The formation energy and volume per atom reported here for 9 crystals that contain dysprosium are calculated values. I obtained them with PBE, as implemented in VASP 6.6.1, and list them in the table. I obtained the mean atomic mass from the chemical formula alone, not from the calculations.

| crystal | structure | formation energy (eV/atom) | volume per atom (Å³) | mean atomic mass (u) |
|---|---|---|---|---|
| Dy3GaNiS7 | P6_3 | -1.76 | 20.4 | 70.0 |
| Dy2MnS5 | Pbam | -1.76 | 19.1 | 67.5 |
| Dy2VSe5 | Pbam | -1.61 | 22.5 | 96.3 |
| Dy3GaNiSe7 | P6_3 | -1.57 | 23.4 | 97.4 |
| Dy3Ni2Sn3 | Cmcm | -0.68 | 22.2 | 120.1 |
| DyAl8Co4 | I4/mmm | -0.51 | 14.3 | 47.2 |
| DyCoSn | Pnma | -0.49 | 20.4 | 113.4 |
| Dy2Ga8Co | P4/mmm | -0.49 | 18.2 | 85.6 |
| Dy3Mn2Sn9 | Immm | -0.18 | 25.3 | 119.0 |

- The volume per atom and the mean atomic mass broadly go together in this table. A larger volume per atom usually comes with a higher mean atomic mass.
- This does not hold for Dy2VSe5 and DyCoSn. Although Dy2VSe5 has the larger volume per atom (22.5 Å³ against 20.4 Å³), its mean atomic mass (96.3 u) is lower than that of DyCoSn (113.4 u).
- A further exception is found for Dy3GaNiSe7 and Dy3Ni2Sn3: Dy3GaNiSe7 has the larger volume per atom (23.4 Å³ against 22.2 Å³), yet its mean atomic mass of 97.4 u is lower than the 120.1 u of Dy3Ni2Sn3.
- Splitting the table, the 3 crystals that contain cobalt average 17.6 Å³ in volume per atom, while the others average 22.1 Å³.
- The calculated volume per atom is smallest for DyAl8Co4, with 14.3 Å³, and largest for Dy3Mn2Sn9, with 25.3 Å³.

PBE usually gives volumes slightly larger than measured, and hence densities that are slightly too low.